Below are density, mean nearest-neighbour distance and formation energy for 10 crystals of space group R3. Every value comes from r2SCAN calculations done in GPAW.

| crystal | density (g/cm³) | mean nearest-neighbour distance (Å) | formation energy (eV/atom) |
|---|---|---|---|
| ZnCdSn2O6 | 7.007 | 2.054 | −1.6738 |
| ScGaIn2O6 | 6.273 | 2.033 | −2.3652 |
| CsHgAs3O6 | 4.875 | 1.909 | −1.1952 |
| MgBe4Au3 | 10.257 | 2.424 | −0.1091 |
| Ge4P5N3 | 4.804 | 1.942 | 0.2834 |
| CsKPbH6O6 | 4.392 | 1.310 | −1.2450 |
| YTiAl2O6 | 4.613 | 1.956 | −3.2720 |
| Pd4Se3S5 | 6.145 | 2.280 | −0.2659 |
| AlIn3O6 | 6.722 | 1.997 | −2.1429 |
| TiAl9Ni2Pt3 | 6.969 | 2.491 | −0.6676 |

Crystals with a higher density tend to have a larger mean nearest-neighbour distance as well, though not in every case. An exception is CsHgAs3O6 against YTiAl2O6. Its density is higher (4.875 g/cm³ against 4.613 g/cm³), yet its mean nearest-neighbour distance is smaller (1.909 Å against 1.956 Å). A further pair goes against the trend as well. Compared with Pd4Se3S5, AlIn3O6 has the higher density, 6.722 g/cm³ against 6.145 g/cm³, but its mean nearest-neighbour distance, at 1.997 Å, is smaller than the 2.280 Å of Pd4Se3S5. Range of density: from 4.392 g/cm³ for CsKPbH6O6 up to 10.257 g/cm³ for MgBe4Au3.